## Mean nearest-neighbour distance, work function and surface energy of films that contain niobium

Below are calculated mean nearest-neighbour distance, work function and surface energy for 16 films that contain niobium. Method: r2SCAN, program: VASP.

```
crystal         crystal structure    film  mean nearest-neighbour distance (Å)  work function (eV)  surface energy (J/m²)
Ti2NbN3(001)               I4/mmm   6.4 Å                                2.090                2.97                    1.6
TaNb2CN2(110)                I4mm   8.8 Å                                2.139                3.25                    1.3
NbVCO(11-20)                  R3m   9.1 Å                                2.010                3.68                    2.5
TiNbC2(11-20)                R-3m   9.3 Å                                2.118                3.80                    3.6
NbMo3(0001)                  R-3m   3.7 Å                                2.461                3.81                    3.0
Nb2CS(11-20)             P6_3/mmc   6.5 Å                                2.235                4.10                    2.1
Ta2NbC3(10-10)              P-3m1  10.9 Å                                2.119                4.22                    3.4
NbW2(10-10)             CdI2 type   7.8 Å                                2.603                4.29                    3.6
NbAlCo2(110)               P4/mmm   5.9 Å                                2.497                4.34                    2.5
NbAl6W(010)                  C2/m   7.7 Å                                2.642                4.46                    1.9
TaNbAs4(010)                   Cm   5.1 Å                                2.546                4.49                    1.7
Ta2NbRu3(110)              P4/mmm   6.4 Å                                2.644                4.55                    2.5
Nb2Mo3(110)                I4/mmm   6.7 Å                                2.691                4.60                    2.9
NbP(110)                   I4_1md   4.7 Å                                2.488                4.62                    2.1
TaNbAsP(010)                   Cm   6.7 Å                                2.482                4.76                    2.5
NbW3(010)                    Cmmm   6.8 Å                                2.727                4.79                    3.3
```

As a rule, though with exceptions, the work function is larger where the mean nearest-neighbour distance is larger. Compare NbAl6W(010) and TaNbAsP(010): NbAl6W(010) has a mean nearest-neighbour distance of 2.642 Å and TaNbAsP(010) one of 2.482 Å, so NbAl6W(010) has the larger mean nearest-neighbour distance. Its work function is smaller, though: 4.46 eV for NbAl6W(010), 4.76 eV for TaNbAsP(010). The same thing happens with NbW2(10-10) and NbP(110). With 2.603 Å, NbW2(10-10) has the larger mean nearest-neighbour distance (against 2.488 Å for NbP(110)), but its work function is smaller: 4.29 eV against 4.62 eV. A similar mean nearest-neighbour distance doesn't mean a similar work function. Ti2NbN3(001) has 2.090 Å and TiNbC2(11-20) has 2.118 Å, but their work function comes out at 2.97 eV and 3.80 eV. The mean nearest-neighbour distance runs from 2.010 Å for NbVCO(11-20) up to 2.727 Å for NbW3(010).